Computed maximum zone-centre phonon frequency without LO shift and longitudinal speed of sound for crystals of space group P-6m2

This table gives calculated values, not measured ones: the maximum zone-centre phonon frequency without LO shift and longitudinal speed of sound of 20 crystals of space group P-6m2, obtained with SevenNet-l3i5 in SevenNet 0.13.0.

| crystal | max. phonon at Γ, no LO shift (cm⁻¹) | longitudinal speed of sound (km/s) |
|---|---|---|
| MgScInC | 489 | 4.5 |
| TiNbN2 | 603 | 8.1 |
| TaW2N3 | 633 | 5.7 |
| TaCo6W | 287 | 5.6 |
| CrNi3 | 313 | 6.4 |
| Co3Cu5 | 334 | 5.1 |
| Zr2Ta3NbN6 | 707 | 6.6 |
| Al5CuRu | 435 | 5.8 |
| Co6NiPt | 277 | 5.1 |
| AlGaIn2O6 | 678 | 6.7 |
| Co5CuRu | 316 | 5.6 |
| CoCu7 | 273 | 5.3 |
| GdYTe2 | 149 | 3.6 |
| WMo2C3 | 716 | 7.5 |
| ScGaIn2O6 | 611 | 6.4 |
| TaNb2CN2 | 659 | 7.3 |
| LuY2ScO6 | 607 | 6.4 |
| Ti2PBr | 465 | 5.9 |
| Ti2Se2O | 407 | 5.3 |
| Al3Cu5 | 372 | 5.0 |

TiNbN2 has the highest longitudinal speed of sound in the table, at 8.1 km/s, and GdYTe2 the lowest, at 3.6 km/s. Ranking the crystals by longitudinal speed of sound and by maximum zone-centre phonon frequency without LO shift gives broadly similar orders, with a higher longitudinal speed of sound usually meaning a higher maximum zone-centre phonon frequency without LO shift.

CrNi3 departs from this tendency: its longitudinal speed of sound is higher than that of MgScInC (6.4 km/s against 4.5 km/s), yet its maximum zone-centre phonon frequency without LO shift is lower (313 cm⁻¹ against 489 cm⁻¹). Likewise, TiNbN2 reaches a higher longitudinal speed of sound than Zr2Ta3NbN6, 8.1 km/s compared with 6.6 km/s, while its maximum zone-centre phonon frequency without LO shift is lower, with 603 cm⁻¹ for TiNbN2 and 707 cm⁻¹ for Zr2Ta3NbN6. For TaW2N3 and Co5CuRu, the maximum zone-centre phonon frequency without LO shift differs clearly (633 cm⁻¹ and 316 cm⁻¹), although the longitudinal speed of sound is nearly the same (5.7 km/s and 5.6 km/s). For the 3 crystals that contain niobium, the mean longitudinal speed of sound comes to 7.3 km/s. The remaining crystals average 5.6 km/s.